**Results for crystals that contain sulfur: formation energy, volume per atom and density**

The values in this table come from PBE calculations in GPAW and cover the formation energy, volume per atom and density of 15 crystals that contain sulfur. The formula alone fixes the mean atomic mass, so this column is not a calculated result.

| crystal | structure | formation energy (eV/atom) | mean atomic mass (u) | volume per atom (Å³) | density (g/cm³) |
|---|---|---|---|---|---|
| Na2NbPS6 | R3 | -0.63 | 36.22 | 25.970 | 2.3 |
| CuSeS | Pca2_1 | -0.08 | 58.19 | 18.099 | 5.3 |
| Zn2Cd2SeS3 | Pm | -0.68 | 66.34 | 23.772 | 4.6 |
| MgZn3TeSe2S | Pm | -0.74 | 67.26 | 24.936 | 4.5 |
| Cr2CuS4 | C2/m | -0.52 | 42.25 | 15.391 | 4.6 |
| Mg2ZnS3 | P-3m1 | -1.12 | 35.03 | 17.447 | 3.3 |
| CdHgSeS | R3m | -0.43 | 106.01 | 28.274 | 6.2 |
| PdS | NiAs type | -0.17 | 69.24 | 16.535 | 7.0 |
| ZnS | NiAs type | -0.49 | 48.72 | 16.745 | 4.8 |
| Pb3Te2S | P-3m1 | -0.43 | 151.48 | 32.253 | 7.8 |
| InHgAsS3 | Cc | -0.16 | 81.09 | 26.416 | 5.1 |
| MgZn2CdS4 | P3m1 | -0.91 | 49.46 | 22.268 | 3.7 |
| NaAgS | Pnma | -0.52 | 54.31 | 24.306 | 3.7 |
| AlGaIn2S6 | P-6m2 | -0.61 | 51.87 | 21.502 | 4.0 |
| CsLiAu2S2 | C2/m | -0.76 | 99.65 | 32.913 | 5.0 |

- The density ranges from 2.3 g/cm³ for Na2NbPS6 to 7.8 g/cm³ for Pb3Te2S.
- A higher mean atomic mass tends to go with a higher density in this table.
- NaAgS departs from this tendency: its mean atomic mass is higher than that of Cr2CuS4 (54.31 u against 42.25 u), yet its density is lower (3.7 g/cm³ against 4.6 g/cm³).
- Although NaAgS has the heavier atoms, it has the lower density. The reason is the volume per atom: 24.306 Å³ for NaAgS against 15.391 Å³ for Cr2CuS4. The extra room more than offsets the extra mass.